### Calculated maximum atomic spin moment and formation energy for crystals of three elements

Below you'll find 12 crystals of three elements with their maximum atomic spin moment and formation energy. These are calculated values. The method was PBEsol, run in GPAW 26.7.0.

| crystal | structure | max. spin moment of an atom (μB) | formation energy (eV/atom) |
|---|---|---|---|
| Fe2PdPt | Pmm2 | 2.94 | -0.1088 |
| Fe2Ni9Pd | Cmmm | 2.78 | -0.0416 |
| Fe3Co4Pt | Cmmm | 2.74 | -0.0197 |
| CsMoH3 | cubic perovskite | 2.48 | 0.4426 |
| CoNiPt2 | Pmmm | 1.90 | -0.0834 |
| Fe3CoB4 | Pc | 1.39 | -0.4163 |
| CoCu2Sn | P-6m2 | 1.37 | 0.4592 |
| VCo2Sn | Heusler | 1.02 | -0.1197 |
| HfVO4 | Pc | 0.97 | -2.9034 |
| Co5AuSn6 | P-3m1 | 0.84 | -0.1123 |
| Ce2SbO2 | I4/mmm | 0.49 | -2.6528 |
| TiIn3O6 | R3 | 0.27 | -1.9233 |

For maximum atomic spin moment, Fe2PdPt is at the top with 2.94 μB. TiIn3O6 is at the bottom with 0.27 μB. Crystals with a larger maximum atomic spin moment mostly have a higher formation energy as well. It is a tendency, not a strict rule. Fe2PdPt is one case that doesn't fit. Its maximum atomic spin moment of 2.94 μB is larger than the 1.37 μB of CoCu2Sn. Its formation energy of -0.1088 eV/atom is lower than the 0.4592 eV/atom of CoCu2Sn. 3 crystals in the table contain oxygen. Their mean maximum atomic spin moment is 0.58 μB, against 1.94 μB for the others.